The table covers 10 films with (110) faces. Their band gap, electron affinity and ionisation energy were not measured but calculated, using PBE+D3(BJ) as implemented in Quantum ESPRESSO. Before these calculations, all structures were relaxed with PBEsol.

```
crystal       crystal structure                     film  band gap (eV)  electron affinity (eV)  ionisation energy (eV)
BaS(110)              rock salt                    6.7 Å            1.2                     2.3                    3.46
RbCl(110)             CsCl type                   16.5 Å            4.4                     1.1                    5.47
CsI(110)              rock salt                    8.1 Å            3.3                     1.7                    4.98
SrCaSbI(110)             P4/mmm                    9.9 Å            0.5                     3.0                    3.50
CdTe(110)           zinc blende                   11.4 Å            1.4                     3.8                    5.18
BAs(110)            zinc blende                    6.8 Å            0.4                     4.8                    5.24
ZnSe2(110)                 Pa-3                    8.8 Å            0.9                     4.2                    5.15
AlCuTe2(110)              I-42d                    4.2 Å            1.7                     3.7                    5.40
AgCl(110)                     –  10 Å, Ag at the surface            0.9                     4.5                    5.44
RbH(110)              rock salt                   10.5 Å            2.2                     1.0                    3.15
```

The band gap ranged from 0.4 eV for BAs(110) to 4.4 eV for RbCl(110). A larger electron affinity tended to go with a smaller band gap in this table. An example that did not follow was CdTe(110) against SrCaSbI(110). The electron affinity was 3.8 eV for CdTe(110) and 3.0 eV for SrCaSbI(110), yet the band gap of CdTe(110) (1.4 eV) was larger than that of SrCaSbI(110) (0.5 eV).